For 7 films that contain phosphorus, the table gives the electron affinity, surface energy and band gap that Quantum ESPRESSO yields at the PBEsol level.

```json
[
  {"crystal": "Ga3Sb2P(100)", "crystal structure": "Imm2", "film": "8.3 Å", "electron affinity (eV)": 4.0, "surface energy (J/m²)": 0.58, "band gap (eV)": 0.751},
  {"crystal": "GaAlP2(100)", "crystal structure": "Pmn2_1", "film": "5.8 Å", "electron affinity (eV)": 4.6, "surface energy (J/m²)": 0.91, "band gap (eV)": 1.103},
  {"crystal": "AlIn2P3(010)", "crystal structure": "Imm2", "film": "18.2 Å", "electron affinity (eV)": 4.1, "surface energy (J/m²)": 0.71, "band gap (eV)": 1.168},
  {"crystal": "GaP(10-10)", "crystal structure": "wurtzite", "film": "10.0 Å", "electron affinity (eV)": 3.9, "surface energy (J/m²)": 0.75, "band gap (eV)": 1.345},
  {"crystal": "K2Be2AsP(11-20)", "crystal structure": "P-6m2", "film": "7.6 Å", "electron affinity (eV)": 2.2, "surface energy (J/m²)": 0.62, "band gap (eV)": 1.516},
  {"crystal": "AlTlAsP(11-20)", "crystal structure": "P3m1", "film": "4.1 Å", "electron affinity (eV)": 3.9, "surface energy (J/m²)": 0.48, "band gap (eV)": 1.716},
  {"crystal": "NaPN2(110)", "crystal structure": "I-42d", "film": "8.8 Å", "electron affinity (eV)": 2.3, "surface energy (J/m²)": 1.54, "band gap (eV)": 2.940}
]
```

The table places NaPN2(110) at the top in band gap, with 2.940 eV, and Ga3Sb2P(100) at the bottom, with 0.751 eV. Crystals with a larger band gap mostly have a smaller electron affinity. GaAlP2(100) and Ga3Sb2P(100) run against this tendency: GaAlP2(100) has the larger band gap of the two (1.103 eV against 0.751 eV), yet its electron affinity, 4.6 eV, is larger than that of Ga3Sb2P(100), 4.0 eV. For the 3 crystals that contain gallium, the mean band gap is 1.066 eV, while the remaining crystals average 1.835 eV.